# Zirconium-doped crystals, calculated change in volume per atom, distance to the site's neighbours and maximum gap near the Fermi level

This section collects change in volume per atom, distance to the site's neighbours and maximum gap near the Fermi level for 9 zirconium-doped crystals. All values are my own PBEsol results from VASP 6.6.1.

\begin{tabular}{lrrrrr}
\hline
crystal & crystal structure & defect & change in volume (\%) & mean distance to neighbours (Å) & max. gap near the Fermi level (eV) \\
\hline
LiNbZnO4 & P4\_322 & Zr-doped, cell of 28 atoms & 1.10 & 2.093 & 3.00 \\
TiO2 & P2\_1/c & Zr-doped, cell of 24 atoms & 3.04 & 2.107 & 2.35 \\
ZnO & wurtzite & Zr-doped, cell of 36 atoms & 3.33 & 1.987 & 0.72 \\
Sc2InN3 & Immm & Zr-doped, cell of 30 atoms & 0.49 & 2.237 & 1.02 \\
LiNbO3 & R-3 & Zr-doped, cell of 40 atoms & 1.01 & 2.094 & 3.87 \\
Sc3GaInN5 & Cm & Zr-doped, cell of 30 atoms & 0.55 & 2.216 & 0.92 \\
LiGdSe2 & R-3m & Zr-doped, cell of 28 atoms & -2.20 & 2.724 & 0.91 \\
YSb & zinc blende & Zr-doped, cell of 32 atoms & -1.32 & 2.789 & 1.26 \\
Ba2HfTiO6 & Amm2 & Zr-doped, cell of 40 atoms & 1.25 & 2.078 & 2.62 \\
\hline
\end{tabular}

Of all entries, Zr-doped LiNbO3 shows the largest maximum gap near the Fermi level (3.87 eV) and Zr-doped ZnO the smallest (0.72 eV). Sorting by distance to the site's neighbours does not bring the maximum gap near the Fermi level into any clear order. Mean maximum gap near the Fermi level: 2.51 eV for the 5 crystals that contain oxygen, 1.03 eV for the rest. Zr-doped TiO2 and Zr-doped LiNbO3 have nearly the same distance to the site's neighbours (2.107 Å and 2.094 Å) but clearly different maximum gap near the Fermi level (2.35 eV and 3.87 eV).